**Degree of spin polarisation near the Fermi level, maximum atomic spin moment and density of crystals of space group P4/mmm that contain oxygen**

The table lists degree of spin polarisation near the Fermi level, maximum atomic spin moment and density for 14 crystals of space group P4/mmm that contain oxygen. All values were calculated with PBEsol in VASP 6.6.1.

```
crystal    degree of spin polarisation (%)  max. spin moment of an atom (μB)  density (g/cm³)
Ba2VCrO6                             38.06                               2.0             6.58
Mg2CdFeO4                            71.23                               2.9             5.01
TiNbO4                               91.46                               0.5             5.88
La2GaRuO6                            14.12                               0.3             7.65
HfRuSn2O6                             6.87                               0.7             7.94
CsGaRe2O6                            15.12                               0.1             8.36
Nd2TiZnO6                            97.03                               3.0             7.10
Ca2VFeO6                             45.96                               2.3             4.50
SrCoNO2                              38.58                               0.4             5.83
La2FeSiO6                            52.40                               2.5             6.99
MgCrO2                               55.22                               1.9             4.49
LaEuNi2O6                            75.19                               6.2             7.89
Nd2FeCoO6                            55.75                               2.9             7.85
CrMoO6                               24.65                               0.2             4.01
```

Compare the two ends. LaEuNi2O6 shows the largest maximum atomic spin moment, 6.2 μB. CsGaRe2O6 shows the smallest maximum atomic spin moment, 0.1 μB. Crystals with a higher degree of spin polarisation near the Fermi level mostly have a larger maximum atomic spin moment as well. The trend is not strict. Take TiNbO4 and La2FeSiO6. TiNbO4 has the higher degree of spin polarisation near the Fermi level, 91.46 % against 52.40 %. But its maximum atomic spin moment is smaller, 0.5 μB against 2.5 μB. Of the crystals listed, 3 contain lanthanum. On average their maximum atomic spin moment is 3.0 μB, against 1.5 μB for the rest. These results say nothing about whether the crystals can all be made. Some are known only on paper.